Below you will find 13 crystals of space group I4/mmm with their density, formation energy, volume per atom and density of states near the Fermi level, all of them computed with PBE in the unnamed plane-wave code.

```
crystal      density (g/cm³)  formation energy (eV/atom)  volume per atom (Å³)  DOS within 0.2 eV of the Fermi level (states/eV per atom)
Ag3Pd                   10.4                     -0.0533                 17.10                                                      0.291
In4Ni                    7.6                      0.0097                 22.50                                                      0.481
TiW2N3                  12.2                     -0.4678                 10.35                                                      0.527
Pt2BC2                  13.2                      0.9302                 10.72                                                      0.413
In4Cu                    7.4                      0.0605                 23.60                                                      0.405
Na4ZnTe2Cl2              3.1                     -1.0451                 28.47                                                      0.175
Cr2Tl                   11.1                      0.6204                 15.32                                                      0.969
Hf2TiCN2                10.8                     -1.4646                 11.39                                                      0.281
ZrTa2N3                 12.3                     -1.1243                 11.18                                                      0.396
Ti2Cd                    6.2                     -0.0752                 18.49                                                      0.659
ZrNb2N3                  7.8                     -1.2168                 11.28                                                      0.411
PrNi2Sb2                 8.1                     -0.5920                 20.60                                                      1.914
NbAl2Ni                  5.8                     -0.1698                 14.66                                                      0.839
```

Na4ZnTe2Cl2 has the largest volume per atom in the table, 28.47 Å³, and TiW2N3 the smallest, 10.35 Å³. On the whole, the volume per atom tends to be smaller where the density is higher. Compare PrNi2Sb2 and NbAl2Ni: the density is higher for PrNi2Sb2 (8.1 g/cm³, against 5.8 g/cm³), but the volume per atom is larger (20.60 Å³, against 14.66 Å³). The mean atomic mass explains why PrNi2Sb2 comes out denser than NbAl2Ni despite its larger volume per atom. Its atoms weigh 100 u on average, while those of NbAl2Ni weigh 51 u.